For 18 selenium vacancies, we calculated the gap between filled and empty levels and defect formation energy using PBE as implemented in GPAW 26.7.0, and the results are collected here.

```
crystal     crystal structure                                                                  defect  gap between filled and empty levels (eV)  defect formation energy (eV)
Li2Se            antifluorite                                            Se vacancy, cell of 47 atoms                                       1.2                          4.50
Mg4Te3Se                   Cm                                            Se vacancy, cell of 31 atoms                                       1.4                          4.11
TaCu3Se4                P-43m                                            Se vacancy, cell of 31 atoms                                       1.3                          3.63
HfSiSe                 P4/nmm                                            Se vacancy, cell of 23 atoms                                       0.0                          3.63
Zn4TeSeS2                 R3m                                            Se vacancy, cell of 31 atoms                                       0.5                          3.37
Zn5Se2S3                   Cm                              Se vacancy (site 2 of 2), cell of 29 atoms                                       1.5                          3.29
Be4CdSe4S                Imm2                              Se vacancy (3-fold site), cell of 29 atoms                                       2.3                          3.26
HfSeS                       –                                     Se vacancy, sheet, cell of 35 atoms                                       0.0                          2.92
Cd3Te2Se               P6_3mc                                            Se vacancy, cell of 35 atoms                                       0.6                          2.48
Mo3Se2S4                    –                                     Se vacancy, sheet, cell of 35 atoms                                       1.0                          2.39
Mg2Cd2SeS3               Cmmm     Se vacancy, −1% biaxial strain in the (010) plane, cell of 31 atoms                                       0.9                          2.30
GaCuSeS                    Cc  Se vacancy, +0.75% biaxial strain in the (001) plane, cell of 31 atoms                                       0.6                          2.24
HgCdSe2                  P3m1                    Se vacancy (next to 3 Cd and 1 Hg), cell of 35 atoms                                       0.3                          1.88
InBiSe3                     –             Se vacancy (next to 1 Bi and 2 In), sheet, cell of 19 atoms                                       0.0                          1.85
BiSbSe3                     –             Se vacancy (next to 2 Bi and 1 Sb), sheet, cell of 19 atoms                                       0.3                          1.43
Y2Se3                       –                       Se vacancy (6-fold site), sheet, cell of 34 atoms                                       0.8                          1.16
As4Se3S3                    –                       Se vacancy (site 3 of 3), sheet, cell of 29 atoms                                       1.0                          1.04
B2SeC                     R3m                                            Se vacancy, cell of 27 atoms                                       1.5                          0.41
```

No clear trend links the defect formation energy to the gap between filled and empty levels within this table. Defect energies are for neutral defects, with atoms exchanged with the pure elements.